Calculated distance to the site's neighbours and maximum gap near the Fermi level of point defects in crystals that contain fluorine

The following table contains the distance to the site's neighbours and maximum gap near the Fermi level of 9 point defects in crystals that contain fluorine. All values are calculated, using r2SCAN+D3(BJ) in the unnamed code.

```
crystal    crystal structure                      defect  mean distance to neighbours (Å)  max. gap near the Fermi level (eV)
BiTeF                 P6_3mc  As-doped, cell of 24 atoms                             2.81                               0.948
SrCuSeF               P4/nmm  Sb-doped, cell of 32 atoms                             2.55                               1.537
MgInAg2F7               Imma  Hg-doped, cell of 44 atoms                             2.31                               1.740
MgRhF6                   R-3  Sb-doped, cell of 32 atoms                             1.89                               2.136
SnF4                  I4/mmm  Al-doped, cell of 25 atoms                             1.82                               4.398
LuYO2F2                  R3m  Se-doped, cell of 24 atoms                             3.05                               4.760
GaInF6                   R-3  Si-doped, cell of 32 atoms                             1.71                               5.218
RbCOF3                P2_1/c   K-doped, cell of 48 atoms                             3.09                               7.279
LiF                rock salt   O-doped, cell of 54 atoms                             2.01                               8.603
```

The largest distance to the site's neighbours in the table belongs to K-doped RbCOF3, at 3.09 Å. The smallest belongs to Si-doped GaInF6, at 1.71 Å. Within this set, the distance to the site's neighbours shows no evident dependence on the maximum gap near the Fermi level.